The table below lists the mean nearest-neighbour distance and surface energy of 8 films that contain nickel, which I calculated with PET-OMat-S+D3(BJ) in UPET.

| crystal | crystal structure | film | mean nearest-neighbour distance (Å) | surface energy (J/m²) |
|---|---|---|---|---|
| K2NiAs2(100) | Cmcm | 9.6 Å | 2.7207 | 0.48 |
| Lu3NiPt2Bi3(010) | Imm2 | 6.9 Å | 2.7476 | 1.39 |
| Y2Ni2SiTe(11-20) | R3m | 6.4 Å | 2.5136 | 1.52 |
| LuY2Ni3Sb3(11-20) | P3m1 | 9.0 Å | 2.6071 | 1.66 |
| LuNiP(110) | half-Heusler | 8.2 Å | 2.3837 | 1.81 |
| ZrHfNi2Sn2(11-20) | R3m | 6.5 Å | 2.5671 | 2.25 |
| NiRuSi2(001) | P2_1 | 13.7 Å | 2.3577 | 2.59 |
| Ti2NiPtSi2(010) | Pmc2_1 | 7.2 Å | 2.4053 | 2.99 |

The smallest mean nearest-neighbour distance in this set is that of NiRuSi2(001) (2.3577 Å), and the largest is that of Lu3NiPt2Bi3(010) (2.7476 Å). The surface energy and the mean nearest-neighbour distance mostly move in opposite directions in this table: a higher surface energy usually goes with a smaller mean nearest-neighbour distance. The tendency does not hold for Lu3NiPt2Bi3(010) and K2NiAs2(100). The surface energy of Lu3NiPt2Bi3(010) is higher (1.39 J/m², against 0.48 J/m² for K2NiAs2(100)). Its mean nearest-neighbour distance is larger (2.7476 Å, against 2.7207 Å).